### Computed elastic constant C11 and volume per atom for a set of crystals of three elements

Calculated values of elastic constant C11 and volume per atom are reported here for 14 crystals of three elements. They were obtained with the unnamed code at the PBEsol level.

```
crystal            C11 (GPa)  volume per atom (Å³)
ZnMoN2 (P6_3/mmc)      530.4                   9.6
Ta2Nb2C3 (R3m)         521.6                  12.2
Sc5AlN6 (P-3m1)        437.4                  10.7
AlGaO3 (R3)            411.3                   9.5
TaNbAg2 (P4/mmm)       285.2                  16.9
Cu3Pd3Sn2 (P-6m2)      200.3                  14.9
Li7SbO6 (R3)           158.7                   9.2
Li7BiO6 (R3)           143.6                   9.8
In4CoPd (P4/mmm)       140.5                  20.2
AlCu2Ag (Heusler)      139.8                  13.5
Sc5GeTe4 (I4/m)        138.2                  23.7
Ge4TeSe3 (R3m)         107.1                  23.1
La3ScO (Pm-3m)         100.8                  25.5
In5Bi2P3 (I-4m2)        86.3                  29.9
```

On the whole, the elastic constant C11 tends to be lower where the volume per atom is larger. Ta2Nb2C3 and Li7SbO6 provide a counterexample. The volume per atom of Ta2Nb2C3 is larger (12.2 Å³ against 9.2 Å³), but the elastic constant C11 of Ta2Nb2C3 is higher (521.6 GPa against 158.7 GPa). Another such case involves TaNbAg2 and Li7BiO6. Here TaNbAg2 has the larger volume per atom (16.9 Å³ versus 9.8 Å³), whereas its elastic constant C11 (285.2 GPa) is higher than that of Li7BiO6 (143.6 GPa).